Formation energy, mean nearest-neighbour distance and band gap of crystals that contain tellurium

The table holds calculated formation energy, mean nearest-neighbour distance and band gap of 10 crystals that contain tellurium. Method: PBE. Program: VASP.

```
crystal        structure  formation energy (eV/atom)  mean nearest-neighbour distance (Å)  band gap (eV)
Sr2MgTeO6          Fm-3m                       -2.31                                 2.13            2.2
Ba2ZrTe4          I4/mmm                       -1.30                                 3.02            0.0
MgCdTeS               Cm                       -0.81                                 2.58            1.4
MgZnCdHgTe4         Aem2                       -0.48                                 2.75            0.6
Mg2Cd3Hg3Te8        P222                       -0.44                                 2.84            0.4
GaInTeSe            Fmmm                       -0.39                                 2.73            0.0
Zn3HgTe4             R3m                       -0.37                                 2.70            0.2
Zn3TeSe2           P-3m1                       -0.32                                 2.71            0.0
InAuTeS              R3m                       -0.20                                 2.57            0.0
GeSnSb2Te2Se3         Cm                       -0.20                                 2.73            0.0
```

Sorted by band gap, the crystals show a mostly falling formation energy. A crystal with a larger band gap usually has a lower formation energy. Mg2Cd3Hg3Te8 and Ba2ZrTe4 break the trend. The band gap is larger for Mg2Cd3Hg3Te8 (0.4 eV) than for Ba2ZrTe4 (0.0 eV). The formation energy is higher for Mg2Cd3Hg3Te8 (-0.44 eV/atom) than for Ba2ZrTe4 (-1.30 eV/atom).